# Crystals that contain oxygen: formation energy and band gap

The table covers 12 crystals that contain oxygen. Its columns give the formation energy and band gap, as calculated with MS-B86bl in VASP.

```
crystal,formation energy (eV/atom),band gap (eV)
SrZrO3 (I4/mcm),-3.22,3.92
SrCaTi2O6 (R3),-3.01,3.88
Ba2TiSnO6 (Fm-3m),-2.59,2.99
Ba2HfTiO6 (Fm-3m),-3.17,2.71
Ti3SnO8 (Immm),-2.59,2.07
SrCaO2 (P4/mmm),-2.69,3.77
SiPb6O8 (F-43m),-1.31,2.39
TiSn3O8 (Immm),-1.88,2.17
BaSrO2 (P4/mmm),-2.51,2.62
BaRuO3 (cubic perovskite),-1.66,0.00
BaTiO3 (R3m),-3.05,2.55
TiSi3O8 (Pmmm),-2.56,1.43
```

- The band gap ranges from 0.00 eV for BaRuO3 to 3.92 eV for SrZrO3.
- The formation energy and the band gap tend to move in opposite directions. A higher formation energy usually goes with a smaller band gap.
- Compare Ba2TiSnO6 and BaTiO3. The formation energy is -2.59 eV/atom for Ba2TiSnO6 and -3.05 eV/atom for BaTiO3. The band gap is 2.99 eV for Ba2TiSnO6 and 2.55 eV for BaTiO3. So Ba2TiSnO6 has the higher formation energy but the larger band gap.
- The table holds 4 crystals that contain strontium. The mean band gap is 3.55 eV for these and 2.04 eV for the rest.